### Results for crystals that contain selenium: band gaps

For this part of the work we calculated the band gaps of 9 crystals that contain selenium, using G0W0@HSE06 as implemented in VASP, and the results are collected in the table below. The geometries entering these calculations come from an earlier relaxation with r2SCAN+D3(BJ). We list the mean atomic mass only for reference, since it follows from the chemical formula and not from the calculations.

```
crystal   structure  mean atomic mass (u)  band gap (eV)
In2TeSe        P3m1                109.05           1.14
In2TeSe       P-3m1                109.05           1.20
SnSe2     CdI2 type                 92.22           1.50
Ga2TeSe        P3m1                 86.50           1.66
MoSe2      P6_3/mmc                 84.63           1.34
Al2TeSe        P3m1                 65.13           2.13
Se2C         rutile                 56.65           4.53
SeO2           Aea2                 36.99           3.98
SeC2S2N2       Pnma                 27.88           4.66
```

On the whole, crystals with a larger band gap tend to have a lower mean atomic mass, although the trend is not without exceptions. Against this trend, SnSe2 combines a larger band gap than MoSe2 (1.50 eV versus 1.34 eV) with a mean atomic mass that is higher (92.22 u versus 84.63 u).